This table covers 10 crystals of three elements. The longitudinal speed of sound, Young's modulus and minimum optical phonon frequency shown for each were calculated with PET-OMat-S, with UPET as the code.

```json
[
  {"crystal": "HgCdTe2", "structure": "R3m", "longitudinal speed of sound (km/s)": 2.822, "Young's modulus (GPa)": 36, "min. optical phonon at Γ (cm⁻¹)": 24},
  {"crystal": "In4AgAu", "structure": "P4/mmm", "longitudinal speed of sound (km/s)": 2.873, "Young's modulus (GPa)": 46, "min. optical phonon at Γ (cm⁻¹)": 51},
  {"crystal": "Mn2TeS", "structure": "Cm", "longitudinal speed of sound (km/s)": 3.484, "Young's modulus (GPa)": 29, "min. optical phonon at Γ (cm⁻¹)": 34},
  {"crystal": "FeNiSb", "structure": "half-Heusler", "longitudinal speed of sound (km/s)": 4.394, "Young's modulus (GPa)": 77, "min. optical phonon at Γ (cm⁻¹)": 156},
  {"crystal": "CoCu2Sn", "structure": "Pmmn", "longitudinal speed of sound (km/s)": 4.399, "Young's modulus (GPa)": 99, "min. optical phonon at Γ (cm⁻¹)": 67},
  {"crystal": "Li6MnCl8", "structure": "Fm-3m", "longitudinal speed of sound (km/s)": 4.638, "Young's modulus (GPa)": 42, "min. optical phonon at Γ (cm⁻¹)": 97},
  {"crystal": "AlNiCu", "structure": "Pmmm", "longitudinal speed of sound (km/s)": 5.593, "Young's modulus (GPa)": 128, "min. optical phonon at Γ (cm⁻¹)": 88},
  {"crystal": "HfTi5Ge4", "structure": "P4/m", "longitudinal speed of sound (km/s)": 5.829, "Young's modulus (GPa)": 209, "min. optical phonon at Γ (cm⁻¹)": 99},
  {"crystal": "CdAs2O6", "structure": "P-31m", "longitudinal speed of sound (km/s)": 6.028, "Young's modulus (GPa)": 154, "min. optical phonon at Γ (cm⁻¹)": 124},
  {"crystal": "ZrMoN2", "structure": "P4/mmm", "longitudinal speed of sound (km/s)": 6.992, "Young's modulus (GPa)": 245, "min. optical phonon at Γ (cm⁻¹)": -163}
]
```

The minimum optical phonon frequency is highest for FeNiSb (156 cm⁻¹) and lowest for ZrMoN2 (-163 cm⁻¹). The longitudinal speed of sound does not follow the minimum optical phonon frequency in any obvious way here. In the phonon table, negative frequencies stand for imaginary ones, which means the structure is not stable in this form.